The table collects LDA results from Quantum ESPRESSO 7.5 for the minimum optical phonon frequency and lattice parameter a of 11 crystals with the fluorite structure.

```
crystal,min. optical phonon at Γ (cm⁻¹),a (Å)
PbF2,126.4,5.809
NiPt2,130.6,5.624
CaCl2,176.3,6.517
TiSi2,197.8,5.827
NiCu2,197.8,5.317
HgF2,207.5,5.462
RuSi2,269.1,5.596
CaF2,278.9,5.325
NiSi2,313.6,5.347
NbH2,1136.1,4.494
VH2,1236.7,4.134
```

The lattice parameter a and the minimum optical phonon frequency run in opposite directions, with a larger lattice parameter a generally going with a lower minimum optical phonon frequency. Compared with NiCu2, RuSi2 has a larger lattice parameter a (5.596 Å against 5.317 Å) but a higher minimum optical phonon frequency (269.1 cm⁻¹ against 197.8 cm⁻¹), contrary to the trend.

CaCl2 and PbF2 form a further counterexample. Although CaCl2 has the larger lattice parameter a (6.517 Å versus 5.809 Å), it has a higher minimum optical phonon frequency, with 176.3 cm⁻¹ against 126.4 cm⁻¹ for PbF2. CaCl2 has the largest lattice parameter a in the table (6.517 Å), and VH2 has the smallest lattice parameter a (4.134 Å).